### Calculated shear modulus, transverse speed of sound and mean nearest-neighbour distance of crystals that contain lutetium

The table lists the shear modulus, transverse speed of sound and mean nearest-neighbour distance of 9 crystals that contain lutetium, calculated with SevenNet-l3i5 in SevenNet 0.13.0. The mean atomic mass is fixed by the formula of each crystal.

| crystal | structure | mean atomic mass (u) | shear modulus (GPa) | transverse speed of sound (km/s) | mean nearest-neighbour distance (Å) |
|---|---|---|---|---|---|
| Lu3TaO7 | Cmmm | 74.4 | 91 | 3.09 | 2.0792 |
| LuGaO3 | P6_3cm | 58.5 | 79 | 3.12 | 1.9975 |
| Gd4LuSc3O12 | P-1 | 56.5 | 72 | 3.16 | 2.1492 |
| LuScSi2O7 | C2 | 35.3 | 68 | 3.75 | 1.7355 |
| LuYSi2O7 | C2/c | 39.3 | 62 | 3.52 | 1.7493 |
| LuTiSi2O7 | C2/c | 35.5 | 45 | 3.03 | 1.7263 |
| LuScTi2O7 | C2/c | 38.9 | 44 | 3.08 | 1.8977 |
| LuYO3 | P2/m | 62.4 | 40 | 2.27 | 2.2347 |
| Lu4MgHgS8 | F-43m | 84.4 | 24 | 2.03 | 2.5831 |

Crystals with a higher transverse speed of sound tend to have a higher shear modulus. The tendency does not hold for LuScSi2O7 and Lu3TaO7. Although LuScSi2O7 has a higher transverse speed of sound, 3.75 km/s against 3.09 km/s, its shear modulus of 68 GPa is lower than the 91 GPa of Lu3TaO7. A similar exception appears for LuYSi2O7 relative to LuGaO3. Its transverse speed of sound is higher (3.52 km/s against 3.12 km/s), while its shear modulus is lower (62 GPa against 79 GPa). Of all entries, LuScSi2O7 has the highest transverse speed of sound (3.75 km/s) and Lu4MgHgS8 the lowest transverse speed of sound (2.03 km/s). The transverse speed of sound is almost equal for Lu3TaO7 and LuScTi2O7, at 3.09 km/s and 3.08 km/s. Their shear moduli differ clearly, at 91 GPa and 44 GPa.